## Table of density and mean nearest-neighbour distance for crystals that contain gallium

This table holds calculated density and mean nearest-neighbour distance for 16 crystals that contain gallium. The method is GFN1-xTB, and the program is tblite. The mean atomic mass is read off the formula. It is not an output of the calculations.

```
crystal	structure	mean atomic mass (u)	density (g/cm³)	mean nearest-neighbour distance (Å)
Al3GaIn3As7	R3m	72.8	5.005	2.480
AlGa2InAs4	P-4m2	72.6	5.055	2.469
GaAs	wurtzite	72.3	4.990	2.498
Al2Ga3InAs6	Cm	69.0	4.919	2.435
Ga3AlAs4	Pc	67.0	4.754	2.456
Al3Ga3SbAs5	P3m1	65.5	4.617	2.454
Ga2In3P5	I-4m2	63.9	4.329	2.486
Al3Ga2InAs5P	Cm	61.7	4.492	2.421
AlGa4SbAsP3	Cm	59.5	4.221	2.437
Ga4SbN3	P3m1	55.3	5.757	2.086
AlGa4SbP4	Cm	55.2	3.940	2.435
Al4GaIn3As2P6	Cm	53.6	3.842	2.414
AlGaAsP	Fmm2	50.7	3.785	2.405
AlGa2InP4	Pm	50.6	3.672	2.421
AlGa3P4	P-43m	45.0	3.365	2.411
AlGa2P3	C222	43.2	3.248	2.409
```

Crystals with a higher mean atomic mass mostly have a higher density too. Compare Ga3AlAs4 and Ga4SbN3. The mean atomic mass of Ga3AlAs4 is higher, 67.0 u against 55.3 u, but its density is lower: 4.754 g/cm³ against 5.757 g/cm³.

Volume per atom: 23.4 Å³ for Ga3AlAs4, 16.0 Å³ for Ga4SbN3. Density is mean atomic mass over this volume, so although the atoms of Ga3AlAs4 are heavier, the larger volume makes it the less dense of the two. Split the table: 9 crystals contain phosphorus. Their mean density is 3.877 g/cm³, against 5.014 g/cm³ for the rest. The density ranges from 3.248 g/cm³ for AlGa2P3 up to 5.757 g/cm³ for Ga4SbN3.